The table below gives the Poisson's ratio and c-axis Drude plasma energy of 13 crystals of space group P-6m2, all calculated with PBEsol in VASP.

<table>
<tr><th>crystal</th><th>Poisson's ratio</th><th>c-axis Drude plasma energy (eV)</th></tr>
<tr><td>NbW2CN2</td><td>0.2327</td><td>4.48</td></tr>
<tr><td>TiNb2CN2</td><td>0.2622</td><td>3.76</td></tr>
<tr><td>ZrTaN2</td><td>0.2631</td><td>5.82</td></tr>
<tr><td>TaMoN2</td><td>0.2694</td><td>5.65</td></tr>
<tr><td>CuRu5</td><td>0.2820</td><td>4.76</td></tr>
<tr><td>NbVC2</td><td>0.2968</td><td>6.67</td></tr>
<tr><td>TaVC2</td><td>0.3022</td><td>6.72</td></tr>
<tr><td>TaNbC2</td><td>0.3158</td><td>7.68</td></tr>
<tr><td>CuRh3</td><td>0.3181</td><td>5.32</td></tr>
<tr><td>Al3Ag</td><td>0.3285</td><td>8.91</td></tr>
<tr><td>NiPtRu2</td><td>0.3403</td><td>5.08</td></tr>
<tr><td>Zn3Pt</td><td>0.3437</td><td>8.00</td></tr>
<tr><td>Ag2AuSn</td><td>0.4335</td><td>7.36</td></tr>
</table>

As a tendency, a higher c-axis Drude plasma energy goes with a higher Poisson's ratio. An exception is NbVC2: its c-axis Drude plasma energy is higher than that of NiPtRu2 (6.67 eV against 5.08 eV), yet its Poisson's ratio is lower (0.2968 against 0.3403). Of the crystals in the table, Al3Ag has the highest c-axis Drude plasma energy, 8.91 eV, and TiNb2CN2 the lowest c-axis Drude plasma energy, 3.76 eV. Averaged over the 4 crystals that contain nitrogen, the c-axis Drude plasma energy is 4.93 eV, against 6.72 eV for the rest.